Using PBE+D3(BJ) calculations run in GPAW 26.7.0, the maximum gap near the Fermi level and maximum atomic spin moment were determined for 11 point defects in crystals that contain nitrogen. The results are shown below. The geometries were taken from an earlier relaxation with PBE.

```
crystal     crystal structure                                      defect  max. gap near the Fermi level (eV)  max. spin moment of an atom (μB)
Al2Ga3InN6               P3m1            N interstitial, cell of 37 atoms                                0.44                              0.22
NaAgN2O4                   Cm                                       25% C                                0.84                              0.17
GaN               zinc blende                Ga vacancy, cell of 31 atoms                                1.12                              0.23
Si3N4                    P31c   N vacancy (site 1 of 4), cell of 27 atoms                                1.49                              0.21
AlGa5N6                  P31m  Ga vacancy (site 2 of 2), cell of 35 atoms                                1.50                              0.24
GaAlN2                   P3m1                Al vacancy, cell of 35 atoms                                1.99                              0.24
ZnAl6SnN8                  Pm   N vacancy (site 4 of 6), cell of 31 atoms                                2.00                              0.11
Si3Ge3N8                   Pm  Si vacancy (site 3 of 3), cell of 27 atoms                                2.14                              0.32
Si2GeN4                    Pm                   C-doped, cell of 28 atoms                                2.32                              0.23
MgSiN2                 Pna2_1                Mg vacancy, cell of 31 atoms                                3.46                              0.15
Si5GeN8                   I-4                   B-doped, cell of 28 atoms                                3.49                              0.04
```

The two ends of the range in maximum gap near the Fermi level are marked by B-doped Si5GeN8, with 3.49 eV, and by the N interstitial in Al2Ga3InN6, with 0.44 eV. Comparing the maximum gap near the Fermi level with the maximum atomic spin moment across the table reveals no clear trend.